Band gap and volume per atom across crystals that contain yttrium

The table below lists the band gap and volume per atom of 9 crystals that contain yttrium, calculated with LDA in the unnamed code. We should keep in mind that LDA tends to give band gaps smaller than those found by measurement. Calculations with LDA usually give slightly too small volumes and hence slightly too high densities.

\begin{tabular}{lrrr}
\hline
crystal & structure & band gap (eV) & volume per atom (Å³) \\
\hline
YScAl3GaN6 & C2 & 1.6 & 9.8 \\
Y2ScAl3N6 & C2/m & 0.6 & 10.6 \\
YSc2Ga2N5 & Imm2 & 0.7 & 11.0 \\
YTiO3 & R3c & 0.0 & 11.4 \\
YTaC2 & R-3m & 0.0 & 12.6 \\
YBiTeO2 & I4mm & 0.9 & 18.6 \\
YRh & CsCl type & 0.0 & 18.8 \\
YP & rock salt & 0.0 & 21.5 \\
LaYI2O2 & Imma & 3.4 & 23.6 \\
\hline
\end{tabular}

Comparing the volume per atom with the band gap, we find no clear pattern connecting the two for these crystals. If we separate out the 3 crystals that contain scandium, their mean volume per atom comes to 10.5 Å³, compared with 17.8 Å³ for the others.